## Crystals of space group Fm-3m that contain bismuth: formation energy and minimum optical phonon frequency

The table below lists the formation energy and minimum optical phonon frequency of 9 crystals of space group Fm-3m that contain bismuth, calculated with PBEsol in VASP.

| crystal | formation energy (eV/atom) | min. optical phonon at Γ (cm⁻¹) |
|---|---|---|
| ScPb2BiO6 | -1.66 | -184 |
| ScBiH6 | 0.23 | -95 |
| RbTl2BiI6 | -0.69 | -40 |
| NaBiF6 | -2.16 | -28 |
| Hg3Bi | 0.06 | 52 |
| In3Bi | 0.02 | 59 |
| Cu3Bi | 0.31 | 75 |
| K2TaBiO6 | -1.97 | 77 |
| K2NbBiO6 | -1.91 | 83 |

Cu3Bi has the highest formation energy in the table, at 0.31 eV/atom, whereas the lowest formation energy belongs to NaBiF6, at -2.16 eV/atom. The formation energy and the minimum optical phonon frequency do not appear to be related in any clear way for these crystals. For the 3 crystals that contain oxygen, the mean formation energy comes to -1.85 eV/atom. For all other crystals it is -0.37 eV/atom.

In the table of phonon frequencies, a negative value is the usual way of writing an imaginary frequency. An imaginary frequency means that the structure is not stable in this form.